**Calculated density of states near the Fermi level and net spin moment per atom of crystals of three elements**

In the following table I have gathered the density of states near the Fermi level and net spin moment per atom of 11 crystals of three elements, which were obtained from LDA calculations carried out in VASP 6.6.1. For the structures, I used geometries that had been relaxed earlier with PBE. The mean atomic mass in the table is not a result of the calculations, since it follows directly from the chemical formula.

| crystal | structure | DOS within 0.2 eV of the Fermi level (states/eV per atom) | mean atomic mass (u) | net moment per atom (μB) |
|---|---|---|---|---|
| NbV2Zn | Ama2 | 1.71 | 65 | 0.000 |
| VMnSb2 | P-3m1 | 1.03 | 87 | 1.014 |
| YCoCu | Imma | 0.96 | 70 | 0.102 |
| MnCrTe2 | R3m | 0.87 | 91 | 2.222 |
| TaVSe5 | I4mm | 0.72 | 90 | 0.000 |
| TaMoO4 | Cmmm | 0.72 | 57 | 0.226 |
| Co2CuGe2 | Pmma | 0.72 | 65 | 0.014 |
| TiNbO4 | I-4m2 | 0.68 | 34 | 0.093 |
| TiVO4 | Cmmm | 0.51 | 27 | 0.167 |
| LaCrGe3 | P6_3/mmc | 0.39 | 82 | 0.246 |
| LaMnO3 | cubic perovskite | 0.26 | 48 | 0.688 |

For these crystals, the net spin moment per atom and the mean atomic mass vary without any clear connection to each other. The mean net spin moment per atom of the other crystals is 0.106 μB, while the 3 that contain manganese reach a mean of 1.308 μB.